### Calculated density and volume per atom of crystals that contain hafnium

For 12 crystals that contain hafnium, I ran PBEsol calculations in SIESTA and collected the density and volume per atom in the table below. The mean atomic mass column needs no calculation, since it is fixed by the formula.

| crystal | mean atomic mass (u) | density (g/cm³) | volume per atom (Å³) |
|---|---|---|---|
| HfAu2 (I4/mmm) | 190.8 | 17.7 | 17.93 |
| HfTa3Si4 (Pm) | 104.2 | 11.2 | 15.46 |
| HfS (WC type) | 105.3 | 10.5 | 16.69 |
| Zr2Hf2N3 (R3m) | 83.1 | 10.4 | 13.30 |
| ZrHfIn2 (P2_1/m) | 124.8 | 9.3 | 22.40 |
| Zr3HfN4 (P-3m1) | 63.5 | 9.0 | 11.76 |
| HfNbP2 (P-6m2) | 83.3 | 8.3 | 16.72 |
| HfGe2N4 (I-42d) | 54.3 | 7.8 | 11.59 |
| HfTi3O8 (C2/m) | 37.5 | 5.8 | 10.83 |
| HfTiVMoO8 (P2) | 41.8 | 5.7 | 12.12 |
| HfTi2NbSi8 (Pm) | 49.3 | 5.6 | 14.65 |
| HfTi3O8 (Cm) | 37.5 | 5.0 | 12.48 |

ZrHfIn2 has the largest volume per atom in the table at 22.40 Å³, and HfTi3O8 (C2/m) the smallest volume per atom at 10.83 Å³. There is a tendency for the volume per atom to be larger where the mean atomic mass is higher.

HfGe2N4 has a higher mean atomic mass than HfTi3O8 (Cm) (54.3 u vs. 37.5 u), yet the volume per atom of HfGe2N4 is smaller: 11.59 Å³ vs. 12.48 Å³. Split the table into the 3 crystals that contain oxygen and the others: the mean volume per atom is 11.81 Å³ for the first group and 15.61 Å³ for the second.